## Table of bulk modulus, minimum optical phonon frequency and Poisson's ratio for crystals of three elements

Using the unnamed code and r2SCAN, we calculated the bulk modulus, minimum optical phonon frequency and Poisson's ratio for 6 crystals of three elements, and the table shows the results.

\begin{tabular}{lrrr}
\hline
crystal & bulk modulus (GPa) & min. optical phonon at Γ (cm⁻¹) & Poisson's ratio \\
\hline
TiTaAl2 (Pmmm) & 143.92 & 96.44 & 0.2653 \\
Y2InN3 (P-3m1) & 172.37 & 96.42 & 0.2613 \\
TiAl2Rh (P3m1) & 127.33 & 92.02 & 0.2923 \\
Mg2TeSe (R3m) & 42.30 & 50.18 & 0.3367 \\
Nb4GeC3 (P-43m) & 166.89 & 118.96 & 0.4580 \\
AlNi2W (Heusler) & 230.66 & 152.38 & 0.3832 \\
\hline
\end{tabular}

Crystals with a higher minimum optical phonon frequency tend to have a higher bulk modulus as well, though not in every case. Compare TiTaAl2 with Y2InN3. TiTaAl2 has a higher minimum optical phonon frequency, 96.44 cm⁻¹ against 96.42 cm⁻¹, and still its bulk modulus, at 143.92 GPa, is lower than that of Y2InN3, at 172.37 GPa. AlNi2W has the highest minimum optical phonon frequency in the table, at 152.38 cm⁻¹, and Mg2TeSe the lowest, at 50.18 cm⁻¹.